# Calculated density of states near the Fermi level and density of crystals that contain gold

We calculated the density of states near the Fermi level and density of 8 crystals that contain gold with r2SCAN in the unnamed plane-wave code and give the results in the table.

| crystal | DOS within 0.2 eV of the Fermi level (states/eV per atom) | density (g/cm³) |
|---|---|---|
| Au5Sn (C2) | 0.27 | 16.61 |
| CaAu5 (F-43m) | 0.31 | 14.38 |
| In2Au2SnSb (P-4m2) | 0.38 | 9.61 |
| AuPtSn8 (C222) | 0.36 | 9.00 |
| LiAu8 (I4/mmm) | 0.27 | 17.15 |
| ScZn2Au (Heusler) | 0.29 | 9.63 |
| LaInAu (P-62m) | 0.44 | 9.81 |
| SrAuGe3 (I4mm) | 0.23 | 7.70 |

Of the crystals in the table, LiAu8 has the highest density, 17.15 g/cm³, and SrAuGe3 the lowest, 7.70 g/cm³. The densities of states near the Fermi level do not follow the densities in any clear way in these data. With a density of 9.63 g/cm³ for ScZn2Au and 9.81 g/cm³ for LaInAu, the two are close in density. Their densities of states near the Fermi level, 0.29 states/eV per atom and 0.44 states/eV per atom, are not.